Below, 14 films with (110) faces that contain tellurium are listed together with their electron affinity and ionisation energy, which were obtained from HSE06 calculations in VASP. Before the values were calculated, the structures were relaxed with PBE.

\begin{tabular}{lrrrr}
\hline
crystal & crystal structure & film & electron affinity (eV) & ionisation energy (eV) \\
\hline
Si7Te2S12(110) & – & 14 Å, Te at the surface & 3.9 & 6.39 \\
MgTe(110) & zinc blende & 20.7 Å & 3.2 & 6.39 \\
Ga2Ag2TeS3(110) & – & 8 Å, Te at the surface & 3.5 & 6.16 \\
LiInTe2(110) & I-42d & 4.6 Å & 3.6 & 6.09 \\
ZnTe(110) & zinc blende & 6.6 Å & 3.3 & 5.78 \\
CdTe(110) & zinc blende & 11.7 Å & 3.8 & 5.77 \\
Zn3TeSe2(110) & – & 12 Å, Te at the surface & 3.4 & 5.67 \\
AlCuTe2(110) & I-42d & 10.8 Å & 4.0 & 5.67 \\
HgTe(110) & zinc blende & 9.4 Å & 4.2 & 5.41 \\
GaCuTe2(110) & I-42d & 8.6 Å & 3.7 & 5.34 \\
HfSiTe4(110) & Cmc2\_1 & 11.4 Å & 4.1 & 5.07 \\
Ba2Te3(110) & I4\_1md & 9.4 Å & 3.2 & 4.83 \\
BaTe(110) & rock salt & 10.0 Å & 2.2 & 4.55 \\
Sn4PbTe5(110) & I4/mmm & 9.7 Å & 3.7 & 4.50 \\
\hline
\end{tabular}

Across these crystals, the ionisation energy gives no clear indication of the electron affinity.